Below are 11 sheets that contain boron. Their mean nearest-neighbour distance and band gap come from rev-vdW-DF2 calculations carried out in VASP 6.6.1.

```
crystal                   form  mean nearest-neighbour distance (Å)  band gap (eV)
AlB5N6            single layer                               1.4884          3.231
BN       turned 180°, B over N                               1.4492          4.422
BAs                   5 layers                               1.9561          0.000
B2SeC             single layer                               1.7445          0.641
AlBCO                 5 layers                               1.7117          0.000
B3P2N             single layer                               1.5959          0.919
B2O3                  2 layers                               1.3739          4.939
InB2N3            single layer                               1.5666          3.008
BSb               single layer                               2.1561          0.359
BP                single layer                               1.8527          0.929
B2TeC    turned 180°, B over B                               1.8009          0.000
```

Comparing any two crystals, the one with the larger band gap usually has the smaller mean nearest-neighbour distance. For BP and AlBCO, the band gap is 0.929 eV and 0.000 eV, and the mean nearest-neighbour distance is 1.8527 Å and 1.7117 Å. Here the crystal with the larger band gap has the larger mean nearest-neighbour distance, against the tendency. Of the crystals listed, 3 contain carbon. Their mean band gap is 0.214 eV, compared with 2.226 eV for the others.